### Change in volume per atom, substitution energy and distance to the site's neighbours of boron-doped crystals

This entry holds the change in volume per atom, substitution energy and distance to the site's neighbours of 10 boron-doped crystals, as calculated with PBEsol in the unnamed code.

```
crystal   crystal structure                     defect  change in volume (%)  substitution energy (eV)  mean distance to neighbours (Å)
HfSiC2                   Cm  B-doped, cell of 32 atoms                 -1.20                       1.2                           2.1890
MgO2                   Pa-3  B-doped, cell of 48 atoms                  1.79                       3.5                           1.2664
Ti8C5                  R-3m  B-doped, cell of 26 atoms                  1.29                       1.3                           2.1994
SiGe2Sn                 R3m  B-doped, cell of 32 atoms                 -2.74                       1.1                           2.1982
CaC2                   C2/m  B-doped, cell of 24 atoms                  0.99                       2.5                           1.3709
SnC                  P6_3mc  B-doped, cell of 48 atoms                  0.57                       0.2                           2.2001
Ti7WC4                  R3m  B-doped, cell of 24 atoms                  1.19                       1.3                           2.1342
AgCSN                  C2/c  B-doped, cell of 32 atoms                 -1.61                       0.4                           1.2734
TaCr3CN3               P3m1  B-doped, cell of 32 atoms                  0.59                       0.5                           2.1711
ScTaC2                 R-3m  B-doped, cell of 28 atoms                  0.79                       1.1                           2.3023
```

The largest change in volume per atom in the table belongs to B-doped MgO2 (1.79 %), the smallest to B-doped SiGe2Sn (-2.74 %). There is a tendency for substitution energy and change in volume per atom to go up together, with some exceptions. Compare B-doped SiGe2Sn and B-doped SnC: substitution energy 1.1 eV and 0.2 eV, change in volume per atom -2.74 % and 0.57 %. Here the crystal with the higher substitution energy has the smaller change in volume per atom, against the trend. All defects are taken as neutral. Their energies refer to atoms exchanged with the pure elements.